Results for crystals that contain germanium: density of states near the Fermi level and degree of spin polarisation near the Fermi level

We calculated the density of states near the Fermi level and degree of spin polarisation near the Fermi level of 7 crystals that contain germanium with PBE, using GPAW. The results are collected in the table.

| crystal | structure | DOS within 0.2 eV of the Fermi level (states/eV per atom) | degree of spin polarisation (%) |
|---|---|---|---|
| CoGe2 | CdI2 type | 0.701 | 15 |
| AlNi6Ge | P4/mmm | 0.802 | 43 |
| Fe3Mo3Ge2 | Pmmm | 0.841 | 29 |
| Co3Ge2 | P-6m2 | 0.914 | 33 |
| Mn3Ni3Ge2 | R-3m | 0.915 | 12 |
| Mn6GePb | P4/mmm | 0.977 | 23 |
| Ce2Al2SiGe | Imm2 | 2.240 | 79 |

Of the crystals in the table, Ce2Al2SiGe has the highest degree of spin polarisation near the Fermi level (79 %) and Mn3Ni3Ge2 the lowest (12 %). Knowing the degree of spin polarisation near the Fermi level of a crystal in this table tells little about its density of states near the Fermi level.